Calculated Debye temperature, Poisson's ratio and formation energy for crystals that contain cobalt

For 7 crystals that contain cobalt we have calculated the Debye temperature, Poisson's ratio and formation energy with SevenNet-0, using SevenNet 0.13.0, and the results are collected in the following table.

```json
[
  {"crystal": "Co4Se3S5", "structure": "R3", "elastic Debye temperature (K)": 393.6, "Poisson's ratio": 0.30, "formation energy (eV/atom)": -0.305},
  {"crystal": "Co3Ni5Si3Ge5", "structure": "Pm", "elastic Debye temperature (K)": 322.8, "Poisson's ratio": 0.38, "formation energy (eV/atom)": -0.376},
  {"crystal": "Ti2GaCo3", "structure": "P6_3/mmc", "elastic Debye temperature (K)": 342.3, "Poisson's ratio": 0.40, "formation energy (eV/atom)": -0.446},
  {"crystal": "Al2CoPt", "structure": "P4/mmm", "elastic Debye temperature (K)": 273.3, "Poisson's ratio": 0.40, "formation energy (eV/atom)": -0.809},
  {"crystal": "Mn4Co8Pb3Sb", "structure": "Pm-3m", "elastic Debye temperature (K)": 234.9, "Poisson's ratio": 0.42, "formation energy (eV/atom)": 0.155},
  {"crystal": "CoNiMo2", "structure": "Pmmm", "elastic Debye temperature (K)": 274.5, "Poisson's ratio": 0.44, "formation energy (eV/atom)": -0.020},
  {"crystal": "Co4NiSi10", "structure": "R-3m", "elastic Debye temperature (K)": 248.1, "Poisson's ratio": 0.45, "formation energy (eV/atom)": -0.464}
]
```

The Debye temperature ranges from 234.9 K for Mn4Co8Pb3Sb up to 393.6 K for Co4Se3S5. In most cases, a crystal with a higher Poisson's ratio has a lower Debye temperature, though this should be read as a tendency rather than a strict rule. The tendency does not hold for Ti2GaCo3 and Co3Ni5Si3Ge5. With a higher Poisson's ratio (0.40 against 0.38), Ti2GaCo3 still has a higher Debye temperature (342.3 K against 322.8 K).